This table covers 8 crystals of space group Imm2. The columns give longitudinal speed of sound, maximum zone-centre phonon frequency without LO shift and shear modulus, calculated with PET-MAD-S 1.6 using UPET.

| crystal | longitudinal speed of sound (km/s) | max. phonon at Γ, no LO shift (cm⁻¹) | shear modulus (GPa) |
|---|---|---|---|
| GaIn2Sb3 | 3.7 | 202.95 | 23 |
| Zn3Cd2TeSe4 | 3.8 | 219.40 | 22 |
| GaIn2As3 | 4.2 | 241.28 | 30 |
| TaNbSb2 | 4.4 | 238.18 | 54 |
| In5SbP4 | 4.4 | 327.71 | 28 |
| Hf2SeS | 4.8 | 296.00 | 81 |
| GaIn2P3 | 5.1 | 357.90 | 37 |
| GaIn2N3 | 6.0 | 629.55 | 68 |

The highest longitudinal speed of sound belongs to GaIn2N3. The lowest belongs to GaIn2Sb3. On the whole, the maximum zone-centre phonon frequency without LO shift follows the longitudinal speed of sound upward. One exception involves TaNbSb2 and GaIn2As3. Of the two, TaNbSb2 has the higher longitudinal speed of sound, 4.4 km/s to 4.2 km/s. Its maximum zone-centre phonon frequency without LO shift, at 238.18 cm⁻¹, is lower than the 241.28 cm⁻¹ of GaIn2As3.